Calculated with PBEsol in SIESTA 5.4.2: formation energy, lattice parameter a and density of 7 crystals of space group P-6 that contain nitrogen. Mean atomic mass is a property of the formula, not a result of these runs.

| crystal | formation energy (eV/atom) | a (Å) | mean atomic mass (u) | density (g/cm³) |
|---|---|---|---|---|
| HfWN2 | −1.4236 | 5.21 | 98 | 14.230 |
| Ta2VN3 | −1.4718 | 5.09 | 76 | 11.938 |
| ZrWN2 | −1.3820 | 5.25 | 76 | 10.873 |
| HfMoN2 | −1.4536 | 5.22 | 76 | 11.042 |
| ZrCrN2 | −1.2490 | 5.11 | 43 | 6.694 |
| ZrMoN2 | −1.4084 | 5.25 | 54 | 7.713 |
| TaNbN2 | −1.5681 | 5.20 | 75 | 11.079 |

As a rule, where the density is higher, the mean atomic mass is higher too. Against the trend, TaNbN2 has a higher density than ZrWN2, 11.079 g/cm³ against 10.873 g/cm³, and a mean atomic mass that is lower, 75 u against 76 u. 14.230 g/cm³ for HfWN2 is the highest density listed. The lowest is 6.694 g/cm³, for ZrCrN2.